# The lattice parameter c, density and mean nearest-neighbour distance of crystals of the NiAs type that contain gold

Here the calculated lattice parameter c, density and mean nearest-neighbour distance are shown for 6 crystals of the NiAs type that contain gold. The values come from LDA calculations carried out in Quantum ESPRESSO 7.5. Unlike the other columns, the mean atomic mass needs no calculation, since it is fixed by the formula alone.

```
crystal  c (Å)  mean atomic mass (u)  density (g/cm³)  mean nearest-neighbour distance (Å)
AuSn     5.494                   158           11.966                                 2.79
AuHg     5.392                   199           15.467                                 2.75
CdAu     5.358                   155           12.432                                 2.73
ZnAu     5.343                   131           12.503                                 2.61
MgAu     5.339                   111            9.293                                 2.70
LiAu     5.321                   102            9.980                                 2.58
```

The lattice parameter c mostly follows the mean nearest-neighbour distance, so that a larger mean nearest-neighbour distance tends to come with a larger lattice parameter c. One exception is MgAu compared with ZnAu: its mean nearest-neighbour distance is larger, 2.70 Å against 2.61 Å, but its lattice parameter c of 5.339 Å is smaller than the 5.343 Å of ZnAu. At 2.79 Å, the mean nearest-neighbour distance of AuSn is the largest in this set, while LiAu has the smallest mean nearest-neighbour distance, 2.58 Å.